The following table brings together 12 crystals of two elements, with volume per atom, density and Fermi velocity for each, as calculated with rev-vdW-DF2 in the program CP2K 2026.2.

```
crystal           volume per atom (Å³)  density (g/cm³)  mean Fermi velocity (×10⁵ m/s)
Li3Y (Fm-3m)                    23.452             1.94                           2.925
ScCl2 (fluorite)                21.126             3.04                           1.176
ScBr2 (fluorite)                25.664             4.42                           1.182
ScI2 (fluorite)                 32.967             5.02                           1.350
ZrBr (R-3m)                     25.195             5.64                           1.748
ScAg (CsCl type)                19.874             6.38                           4.358
AlRh (NiAs type)                14.203             7.59                           4.857
LuH2 (fluorite)                 10.261             9.55                           7.149
WP (wurtzite)                   16.325            10.93                           4.369
Ag3Au (P4/mmm)                  17.458            12.38                          11.420
NbPt2 (I4/mmm)                  16.309            16.39                           4.711
TaW2 (Fmmm)                     16.454            18.46                           7.729
```

The highest Fermi velocity in the table belongs to Ag3Au, at 11.420 ×10⁵ m/s, while ScCl2 sits at the other end with 1.176 ×10⁵ m/s. There is a general trend linking the two properties. Crystals whose density is higher mostly have a Fermi velocity that is higher too. ScBr2 and Li3Y go against the tendency: ScBr2 has the higher density of the two (4.42 g/cm³ against 1.94 g/cm³), while its Fermi velocity is lower (1.182 ×10⁵ m/s against 2.925 ×10⁵ m/s). A mean Fermi velocity of 2.016 ×10⁵ m/s for the 4 crystals that contain scandium stands against 5.614 ×10⁵ m/s for all the others. Replacing a single element with the next one down its group of the periodic table raises the Fermi velocity at every step: ScCl2 1.176 ×10⁵ m/s, ScBr2 1.182 ×10⁵ m/s, ScI2 1.350 ×10⁵ m/s.